rev-vdW-DF2 calculations in VASP supplied the minimum direct gap and effective electron mass of the 18 crystals of space group Pm in the following table. Unlike the other quantities, the mean atomic mass requires no calculation beyond the formula.

```
crystal       mean atomic mass (u)  minimum direct gap (eV)  electron mass (mₑ)
Pb4Bi4Te5Se5                149.87                    0.507               0.148
Sn2Pb2Se3S                  115.10                    0.830               0.209
Ge8Te4Se3S                   85.03                    0.392               0.230
Ge8Te2Se3S3                  73.08                    0.373               0.262
Zn5Sn3TeSe7                  85.21                    1.402               0.377
SnPbI2Br2                   123.25                    1.777               0.413
Hf2Se3S                     104.33                    0.616               0.425
Ge2Sn2TeSeS2                 81.67                    0.562               0.480
PtSnSe2S2                    89.31                    0.697               0.487
Zn3SnS4                      55.39                    2.141               0.510
WMo3Te4Se4                  108.16                    0.911               0.552
Mo4Te7S                     109.09                    0.738               0.617
Sc3SbTe4Se2                  92.50                    0.547               0.636
Ag2C2SN2O                    39.48                    2.336               0.762
Au2C2SN2O                    61.75                    1.833               0.895
Cu2C2SN2O                    28.40                    2.169               1.061
CrMo3O12                     33.24                    1.346               1.449
WSiP2O8                      33.49                    1.288               2.391
```

The largest effective electron mass belongs to WSiP2O8 (2.391 mₑ) and the smallest to Pb4Bi4Te5Se5 (0.148 mₑ). On the whole, the effective electron mass is smaller where the mean atomic mass is higher.

An exception is Mo4Te7S: its mean atomic mass is higher than that of Ge8Te2Se3S3 (109.09 u against 73.08 u), yet its effective electron mass is larger (0.617 mₑ against 0.262 mₑ). A mean effective electron mass of 1.312 mₑ is found for the 5 crystals that contain oxygen, and of 0.411 mₑ for the rest.